Crystals that contain caesium, net spin moments per atom from calculation

Calculations with LDA in CP2K 2026.2 give the net spin moments per atom of the 6 crystals that contain caesium shown in the table. Structures had previously been relaxed with PBE. Mean atomic masses derive from the formulas, not from the calculations.

```
crystal                    mean atomic mass (u)  net moment per atom (μB)
CsMnF3 (cubic perovskite)                 48.97                       1.0
CsNiCl3 (P6_3/mmc)                        59.59                       0.4
CsCoCl3 (P6_3/mmc)                        59.64                       0.6
CsMn2P2 (I4/mmm)                          60.95                       0.7
Cs2HgMoF6 (Fm-3m)                         67.63                       0.2
CsRbFe4As4 (Cmmm)                         74.14                       0.3
```

A larger net spin moment per atom tends to go with a lower mean atomic mass. The tendency does not hold for CsMn2P2 and CsNiCl3: the net spin moment per atom of CsMn2P2 is larger (0.7 μB against 0.4 μB), while its mean atomic mass is higher (60.95 u against 59.59 u). CsMnF3 has the largest net spin moment per atom in the table, at 1.0 μB, and Cs2HgMoF6 the smallest, at 0.2 μB.